Effective electron mass and mean nearest-neighbour distance of sheets that contain bismuth

The table below lists the effective electron mass and mean nearest-neighbour distance of 7 sheets that contain bismuth, all calculated with LDA in GPAW.

```
crystal        electron mass (mₑ)  mean nearest-neighbour distance (Å)
SnBi2Te4                    0.093                                3.050
SnBiSbTe4                   0.097                                3.028
Bi3SbSe6                    0.103                                2.822
ScBi3Te2Se2S2               0.164                                2.766
Bi2S3                       0.139                                2.745
BiSbS3                      0.143                                2.703
Sc3BiTe2Se2S2               0.447                                2.645
```

Taken across the table, the crystals with the larger mean nearest-neighbour distance mostly show the smaller effective electron mass. It does not hold for ScBi3Te2Se2S2 against Bi2S3: mean nearest-neighbour distance 2.766 Å against 2.745 Å, but effective electron mass 0.164 mₑ against 0.139 mₑ, so the effective electron mass of ScBi3Te2Se2S2 is larger.